## Calculated electron affinity, ionisation energy and band gap of films with (100) faces

Table below has 10 films with (100) faces. Columns: electron affinity, ionisation energy and band gap. All values calculated with revTPSS in VASP. Crystal structures: relaxed with r2SCAN first. The values here were calculated on those.

\begin{tabular}{lrrrrr}
\hline
crystal & crystal structure & film & electron affinity (eV) & ionisation energy (eV) & band gap (eV) \\
\hline
SnPb2Te2Se(100) & Imm2 & 8.9 Å & 3.800 & 4.4 & 0.6 \\
Pb5SeS4(100) & C2/m & 18.5 Å & 3.860 & 4.5 & 0.7 \\
Al4GaSb5(100) & Imm2 & 8.7 Å & 4.096 & 4.9 & 0.8 \\
AlGa4Sb5(100) & Imm2 & 4.3 Å & 3.801 & 4.9 & 1.1 \\
BPS4(100) & I-4 & 13.2 Å & 3.320 & 5.6 & 2.3 \\
CdHgS2(100) & Pmn2\_1 & 12.7 Å & 4.481 & 5.7 & 1.2 \\
ZrO2(100) & P4\_2/nmc & 7.2 Å & 2.243 & 5.8 & 3.6 \\
CsCSN(100) & Pnma & 4.0 Å & 1.319 & 5.9 & 4.6 \\
Cd2SeS(100) & Pmn2\_1 & 4.3 Å & 3.693 & 5.9 & 2.2 \\
HfSiO4(100) & P-42\_1m & 6.7 Å & 4.062 & 7.8 & 3.7 \\
\hline
\end{tabular}

Ionisation energy runs from 4.4 eV for SnPb2Te2Se(100) up to 7.8 eV for HfSiO4(100). Where the ionisation energy is higher, the band gap is mostly larger as well. Not all pairs follow. For Cd2SeS(100), ionisation energy is 5.9 eV and band gap is 2.2 eV. For ZrO2(100), ionisation energy is 5.8 eV and band gap is 3.6 eV. So the higher ionisation energy comes with the smaller band gap here.